Calculated values of mean nearest-neighbour distance and minimum direct gap for crystals of four elements

The table lists the mean nearest-neighbour distance and minimum direct gap of 9 crystals of four elements, which we calculate with PBE in VASP. Unlike the other columns, the mean atomic mass follows directly from the formula.

```
crystal     structure  mean nearest-neighbour distance (Å)  mean atomic mass (u)  minimum direct gap (eV)
Na2TaNbO6         R-3                               2.0833                    42                    2.281
ScTi2TlS6        Pmm2                               2.4260                    54                    0.727
NbAlCd2S6          R3                               2.4137                    54                    1.056
KLaPdO3          C2/m                               2.2159                    55                    0.817
BeCd2HgTe4         Pm                               2.6634                   118                    0.563
Ba2LaTaO6        C2/m                               2.1941                    69                    3.715
Ba2ZnTeO6       Fm-3m                               2.1791                    56                    0.523
ZnIn2SnO6         R-3                               2.1144                    51                    0.965
Zr2HfSiO8        Cmmm                               1.9372                    43                    2.475
```

As a tendency, the table pairs a higher mean atomic mass with a larger mean nearest-neighbour distance. Ba2LaTaO6 and ScTi2TlS6 go against this tendency. The mean atomic mass of Ba2LaTaO6 is higher (69 u against 54 u), yet its mean nearest-neighbour distance is smaller (2.1941 Å against 2.4260 Å).